Values of minimum direct gaps in crystals of space group R-3m

For 6 crystals of space group R-3m, the table reports the minimum direct gaps as calculated with PBEsol+SOC in GPAW 26.7.0. The geometries rest on a prior relaxation with PBE, a different method from the one used for the values. The mean atomic mass listed here derives from the formula and needs no calculation.

| crystal | mean atomic mass (u) | minimum direct gap (eV) |
|---|---|---|
| CsNaCl2 | 57 | 4.422 |
| GaP | 50 | 1.032 |
| ScInN2 | 47 | 2.266 |
| YCuO2 | 46 | 2.634 |
| ScGaN2 | 36 | 2.603 |
| ScAlN2 | 25 | 2.489 |

Knowing the minimum direct gap of a crystal here says little about its mean atomic mass. In the series ScAlN2 2.489 eV, ScGaN2 2.603 eV, ScInN2 2.266 eV, one element moves down its group of the periodic table, but the minimum direct gap does not change in one direction throughout. The table places CsNaCl2 at the top in minimum direct gap with 4.422 eV and GaP at the bottom with 1.032 eV.